The table lists the change in volume per atom and distance to the site's neighbours of 7 manganese-doped crystals, as calculated with HSE06 in the unnamed code.

\begin{tabular}{lrrrr}
\hline
crystal & crystal structure & defect & change in volume (\%) & mean distance to neighbours (Å) \\
\hline
TiCo2 & cubic Laves & Mn-doped, cell of 24 atoms & 0.5 & 2.24 \\
Hf3N4 & I-43d & Mn-doped, cell of 28 atoms & -0.1 & 2.32 \\
NiSi2 & fluorite & Mn-doped, cell of 24 atoms & 0.0 & 2.41 \\
Ti5Ge3O & P6\_3/mcm & Mn-doped, cell of 36 atoms & -1.3 & 2.54 \\
Al2Ru & Fddd & Mn-doped, cell of 48 atoms & -0.3 & 2.59 \\
In3CuAs2Te2 & P-4m2 & Mn-doped, cell of 32 atoms & 2.6 & 2.75 \\
Au5Sn & R32 & Mn-doped, cell of 24 atoms & 0.0 & 2.94 \\
\hline
\end{tabular}

Among the crystals listed, Mn-doped Au5Sn has the largest distance to the site's neighbours, at 2.94 Å, and Mn-doped TiCo2 the smallest, at 2.24 Å. Within this set of crystals, the change in volume per atom shows no evident dependence on the distance to the site's neighbours.